Crystals of three elements: computed density and volume per atom

r2SCAN calculations with the unnamed code were performed for 9 crystals of three elements, and the resulting density and volume per atom are given in the table.

| crystal | density (g/cm³) | volume per atom (Å³) |
|---|---|---|
| LiAlO2 (P4_12_12) | 2.634 | 10.391 |
| NaAlO2 (P4_12_12) | 2.739 | 12.423 |
| TiAl4Cu (I4/mmm) | 3.287 | 18.471 |
| Ca3V2O7 (I4/mmm) | 4.082 | 11.326 |
| Sr3InO (Pm-3m) | 4.642 | 28.164 |
| RbReO4 (I4_1/a) | 4.948 | 18.776 |
| ZrTiN2 (P4/mmm) | 6.351 | 10.923 |
| ZnSnN2 (I-42d) | 6.534 | 13.477 |
| UOsB4 (Cmmm) | 12.942 | 10.082 |

The volume per atom and the density of the listed crystals do not appear to be correlated in any clear way. The relation used for the density is the mean atomic mass divided by the volume per atom. A result in u/Å³ is converted to g/cm³ by a factor of 1.6605. The upper end of the volume per atom range is occupied by Sr3InO (28.164 Å³) and the lower end by UOsB4 (10.082 Å³).